## Films with (110) faces and their calculated minimum direct gap and electron affinity

What you see in the table are the minimum direct gap and electron affinity of 8 films with (110) faces, calculated with PBEsol using VASP 6.6.1.

```json
[
  {"crystal": "CdSe(110)", "crystal structure": "zinc blende", "film": "10.7 Å", "minimum direct gap (eV)": 1.220, "electron affinity (eV)": 4.436},
  {"crystal": "LiH(110)", "crystal structure": "rock salt", "film": "9.9 Å", "minimum direct gap (eV)": 2.689, "electron affinity (eV)": 1.448},
  {"crystal": "Cs2RbI3(110)", "crystal structure": "I4/mmm", "film": "11.3 Å", "minimum direct gap (eV)": 3.901, "electron affinity (eV)": 1.593},
  {"crystal": "InAs(110)", "crystal structure": "zinc blende", "film": "10.9 Å", "minimum direct gap (eV)": 0.629, "electron affinity (eV)": 4.240},
  {"crystal": "Mg2P2O7(110)", "crystal structure": "C2/m", "film": "10.0 Å", "minimum direct gap (eV)": 4.990, "electron affinity (eV)": 2.452},
  {"crystal": "CdTe(110)", "crystal structure": "zinc blende", "film": "13.9 Å", "minimum direct gap (eV)": 1.202, "electron affinity (eV)": 4.050},
  {"crystal": "SrF2(110)", "crystal structure": "fluorite", "film": "6.1 Å", "minimum direct gap (eV)": 5.345, "electron affinity (eV)": 0.923},
  {"crystal": "HgTe(110)", "crystal structure": "zinc blende", "film": "6.9 Å", "minimum direct gap (eV)": 0.735, "electron affinity (eV)": 4.138}
]
```

Of all the crystals here, CdSe(110) has the largest electron affinity, at 4.436 eV, and SrF2(110) has the smallest, at 0.923 eV. In general, a larger minimum direct gap comes with a smaller electron affinity in this table, with some exceptions. One pair that breaks the pattern is CdSe(110) and HgTe(110). The minimum direct gap of CdSe(110) is 1.220 eV and that of HgTe(110) is 0.735 eV, yet the electron affinity of CdSe(110), 4.436 eV, is larger than the 4.138 eV of HgTe(110). Mg2P2O7(110) and LiH(110) break the pattern too. Mg2P2O7(110) has the larger minimum direct gap of the two (4.990 eV against 2.689 eV), but its electron affinity of 2.452 eV is larger than the 1.448 eV of LiH(110).